Crystals with the fluorite structure, calculated density and volume per atom

11 crystals with the fluorite structure. Columns: density and volume per atom. Values calculated with r2SCAN, run in VASP. The mean atomic mass needs no calculation and is given from the formula.

| crystal | mean atomic mass (u) | density (g/cm³) | volume per atom (Å³) |
|---|---|---|---|
| SiO2 | 20.03 | 4.30 | 7.7 |
| CaF2 | 26.02 | 3.21 | 13.5 |
| CuO2 | 31.85 | 5.63 | 9.4 |
| MoH2 | 32.66 | 7.65 | 7.1 |
| CaCl2 | 36.99 | 2.45 | 25.1 |
| ZrO2 | 41.07 | 6.21 | 11.0 |
| CeO2 | 57.37 | 7.12 | 13.4 |
| BaF2 | 58.44 | 4.83 | 20.1 |
| EuO2 | 61.32 | 7.63 | 13.3 |
| SiSn2 | 88.50 | 5.69 | 25.8 |
| HgI2 | 151.46 | 6.67 | 37.7 |

Where the volume per atom is larger, the mean atomic mass is mostly higher too. CaCl2 vs EuO2: the volume per atom of CaCl2 is larger (25.1 Å³ vs 13.3 Å³), its mean atomic mass lower (36.99 u vs 61.32 u). Contrary to the trend. The 5 crystals that contain oxygen average 11.0 Å³ in volume per atom. The others average 21.6 Å³. Of all entries, HgI2 has the largest volume per atom and MoH2 the smallest (37.7 Å³ and 7.1 Å³).